# Defect formation energy and density of states near the Fermi level computed for carbon vacancies

For 11 carbon vacancies, the table gives the defect formation energy and density of states near the Fermi level as calculated in the unnamed code at the r2SCAN level.

| crystal | crystal structure | defect | defect formation energy (eV) | DOS within 0.4 eV of the Fermi level (states/eV per atom) |
|---|---|---|---|---|
| TiNbC | P3m1 | C vacancy, cell of 26 atoms | 2.497 | 0.7 |
| Hf3W3C5 | Cm | C vacancy (site 2 of 3), cell of 32 atoms | 1.208 | 0.3 |
| Ti3Ta3Al2C4 | P3m1 | C vacancy (site 2 of 4), cell of 47 atoms | 2.843 | 0.4 |
| HfTa2NbC4 | C2/m | C vacancy (next to 1 Hf, 2 Nb and 3 Ta), cell of 31 atoms | 0.773 | 0.3 |
| GeC | Imm2 | C vacancy (site 1 of 3), cell of 29 atoms | 0.821 | 0.2 |
| MoC | WC type | C vacancy, cell of 35 atoms | 1.771 | 0.2 |
| Nb2Si3C5 | P3m1 | C vacancy (site 1 of 5), cell of 39 atoms | 2.377 | 0.3 |
| HfTa2Nb2C5 | Cm | C vacancy (site 5 of 5), cell of 29 atoms | 0.927 | 0.3 |
| WSiC2 | R3m | C vacancy (3-fold site), cell of 27 atoms | 1.208 | 0.3 |
| ZrTa3C4 | P2_1/m | C vacancy (next to 5 Ta and 1 Zr), cell of 31 atoms | 0.895 | 0.3 |
| Ti2C | Fd-3m | C vacancy, cell of 23 atoms | 3.368 | 0.7 |

Compared pair by pair, the crystal whose density of states near the Fermi level is higher usually has the higher defect formation energy too. The C vacancy in HfTa2NbC4 and the C vacancy in MoC run counter to this tendency. The density of states near the Fermi level of the C vacancy in HfTa2NbC4 (0.3 states/eV per atom) exceeds that of the C vacancy in MoC (0.2 states/eV per atom), whereas the defect formation energy of the C vacancy in HfTa2NbC4 (0.773 eV) is lower than that of the C vacancy in MoC (1.771 eV). Each defect is neutral, and its energy is taken relative to the pure elements, with which atoms are exchanged.